For this exercise we take 11 crystals that contain palladium and tabulate their shear modulus, transverse speed of sound and elastic constant C12, values that were calculated with PBEsol using VASP.

```json
[
  {"crystal": "Be5Pd (F-43m)", "shear modulus (GPa)": 139.83, "transverse speed of sound (km/s)": 5.413, "C12 (GPa)": 54.1},
  {"crystal": "CoNiPd (P3m1)", "shear modulus (GPa)": 95.62, "transverse speed of sound (km/s)": 3.042, "C12 (GPa)": 154.4},
  {"crystal": "Li2AlPd (F-43m)", "shear modulus (GPa)": 33.72, "transverse speed of sound (km/s)": 2.753, "C12 (GPa)": 64.0},
  {"crystal": "NiPd (P4/mmm)", "shear modulus (GPa)": 81.64, "transverse speed of sound (km/s)": 2.739, "C12 (GPa)": 127.0},
  {"crystal": "ScPd3 (Cu3Au type)", "shear modulus (GPa)": 71.22, "transverse speed of sound (km/s)": 2.688, "C12 (GPa)": 138.6},
  {"crystal": "LiPd7 (Fm-3m)", "shear modulus (GPa)": 59.05, "transverse speed of sound (km/s)": 2.319, "C12 (GPa)": 152.7},
  {"crystal": "BaPdAs (P-6m2)", "shear modulus (GPa)": 26.40, "transverse speed of sound (km/s)": 1.944, "C12 (GPa)": 74.9},
  {"crystal": "PdTe (NiAs type)", "shear modulus (GPa)": 23.76, "transverse speed of sound (km/s)": 1.603, "C12 (GPa)": 114.9},
  {"crystal": "LuPd2Pb (Heusler)", "shear modulus (GPa)": 27.81, "transverse speed of sound (km/s)": 1.460, "C12 (GPa)": 107.2},
  {"crystal": "Au3Pd (P-6m2)", "shear modulus (GPa)": 36.92, "transverse speed of sound (km/s)": 1.446, "C12 (GPa)": 172.7},
  {"crystal": "AuPdSn4 (P4/mmm)", "shear modulus (GPa)": 9.17, "transverse speed of sound (km/s)": 1.000, "C12 (GPa)": 86.4}
]
```

Broadly speaking, the crystals with a higher shear modulus are also those with a higher transverse speed of sound, though the link is a tendency rather than a rule. One exception is Au3Pd compared with BaPdAs. Its shear modulus of 36.92 GPa exceeds the 26.40 GPa of BaPdAs, while its transverse speed of sound of 1.446 km/s is lower than the 1.944 km/s of BaPdAs. The transverse speed of sound ranges from 1.000 km/s for AuPdSn4 up to 5.413 km/s for Be5Pd.